# Mean nearest-neighbour distance, longitudinal speed of sound and elastic constant C13, computed for crystals of space group I4mm

We calculated mean nearest-neighbour distance, longitudinal speed of sound and elastic constant C13 for 13 crystals of space group I4mm with SevenNet-l3i5, using SevenNet, and put the results in the table below.

| crystal | mean nearest-neighbour distance (Å) | longitudinal speed of sound (km/s) | C13 (GPa) |
|---|---|---|---|
| TaNb3Ge4Sn2Sb2 | 2.7589 | 4.88 | 70.62 |
| Al4CoNiPd2 | 2.5556 | 5.30 | 138.69 |
| YCu2SiGe | 2.5176 | 5.12 | 84.68 |
| BaFe2AsP | 2.4629 | 4.47 | 51.77 |
| SnPbTeO2 | 2.4255 | 2.84 | 17.31 |
| CoNiIrSi6 | 2.3441 | 5.76 | 162.56 |
| CoNiRuSi6 | 2.3363 | 6.41 | 168.50 |
| ZrHfTiN3 | 2.1930 | 6.87 | 143.59 |
| TaNb2CN2 | 2.1756 | 6.45 | 165.99 |
| Sr3ZrRuO7 | 2.1668 | 6.40 | 80.24 |
| TiTaNbN3 | 2.1430 | 6.57 | 215.09 |
| HfNb2V2N5 | 2.1043 | 6.87 | 170.08 |
| Ti2VCN2 | 2.0801 | 9.13 | 161.69 |

Longitudinal speed of sound and mean nearest-neighbour distance mostly pull in opposite directions in this table. One exception is Al4CoNiPd2 against SnPbTeO2: Al4CoNiPd2 has the higher longitudinal speed of sound (5.30 km/s versus 2.84 km/s), but its mean nearest-neighbour distance is larger, 2.5556 Å versus 2.4255 Å.

One caveat: whether all of these crystals can be made is not something this kind of calculation shows, and some exist only on paper.